Calculated values of formation energy and band gap for crystals of space group R3 that contain sulfur

The table lists 9 crystals of space group R3 that contain sulfur together with their formation energy and band gap, calculated with PBE in SIESTA.

<table>
<tr><th>crystal</th><th>formation energy (eV/atom)</th><th>band gap (eV)</th></tr>
<tr><td>LuAl2GaS6</td><td>−1.24</td><td>1.75</td></tr>
<tr><td>KLiTa2S6</td><td>−1.10</td><td>0.91</td></tr>
<tr><td>Mg2TiGeS6</td><td>−1.01</td><td>0.21</td></tr>
<tr><td>MgTiSb2S6</td><td>−0.87</td><td>0.77</td></tr>
<tr><td>TiZnSb2S6</td><td>−0.71</td><td>0.80</td></tr>
<tr><td>TiCdSb2S6</td><td>−0.70</td><td>0.82</td></tr>
<tr><td>MnSnS3</td><td>−0.48</td><td>0.00</td></tr>
<tr><td>Pd4Te3S5</td><td>−0.19</td><td>0.00</td></tr>
<tr><td>Pd4Te5S3</td><td>−0.18</td><td>0.00</td></tr>
</table>

Of all crystals listed, Pd4Te5S3 has the highest formation energy (−0.18 eV/atom) and LuAl2GaS6 the lowest (−1.24 eV/atom). The band gap and the formation energy tend to move in opposite directions across the table. A counterexample is provided by TiCdSb2S6 and Mg2TiGeS6. The band gap is 0.82 eV for TiCdSb2S6 and 0.21 eV for Mg2TiGeS6, so that of TiCdSb2S6 is larger. The formation energy is −0.70 eV/atom for TiCdSb2S6 and −1.01 eV/atom for Mg2TiGeS6, so that of TiCdSb2S6 is higher.

The band gaps obtained with PBE are, as a rule, underestimated relative to measurement.